## Surface energy, electron affinity and ionisation energy of films with (100) faces that contain antimony

Below are 13 films with (100) faces that contain antimony. For each, the table gives surface energy, electron affinity and ionisation energy, calculated with r2SCAN in VASP.

| crystal | crystal structure | film | surface energy (J/m²) | electron affinity (eV) | ionisation energy (eV) |
|---|---|---|---|---|---|
| MgSb2O6(100) | P4_2/mnm | 9.4 Å | 1.5 | 6.298 | 8.60 |
| BSbO4(100) | I-4 | 9.6 Å | 1.3 | 3.760 | 6.92 |
| NaSbO3(100) | Pnma | 5.5 Å | 1.3 | 4.541 | 6.35 |
| Al2GaSbAs2(100) | I-4m2 | 6.3 Å | 0.8 | 4.872 | 5.13 |
| B3Sb2As(100) | Imm2 | 7.2 Å | 1.3 | 4.578 | 5.12 |
| Ga6Sb2AsP3(100) | C2 | 12.3 Å | 0.6 | 3.999 | 5.10 |
| GaIn2SbAs2(100) | Imm2 | 8.6 Å | 0.5 | 3.827 | 5.08 |
| Ga3In2Sb5(100) | Imm2 | 4.4 Å | 0.4 | 3.813 | 5.04 |
| GaIn2Sb3(100) | Imm2 | 4.5 Å | 0.4 | 3.759 | 5.00 |
| AlGa2Sb3(100) | Imm2 | 6.5 Å | 0.6 | 4.649 | 4.92 |
| In3SbAs2(100) | I-4m2 | 8.8 Å | 0.5 | 3.977 | 4.89 |
| Ga3Sb2As(100) | I-4m2 | 6.3 Å | 0.6 | 4.612 | 4.82 |
| CdSb2(100) | Pna2_1 | 17.0 Å | 0.3 | 3.519 | 4.64 |

At the top of the range is MgSb2O6(100), with the highest ionisation energy: 8.60 eV. At the bottom is CdSb2(100), with 4.64 eV. Look at ionisation energy and surface energy side by side. A higher ionisation energy usually comes with a higher surface energy. Ga3In2Sb5(100) goes against this. Its ionisation energy is higher than that of Ga3Sb2As(100), 5.04 eV against 4.82 eV. Yet its surface energy is lower: 0.4 J/m² against 0.6 J/m². Group the crystals by whether they contain oxygen. There are 3 that do, with a mean ionisation energy of 7.29 eV. The others have a mean of 4.97 eV. By ionisation energy, B3Sb2As(100) and GaIn2SbAs2(100) are almost equal (5.12 eV and 5.08 eV). By surface energy, they are not: 1.3 J/m² against 0.5 J/m².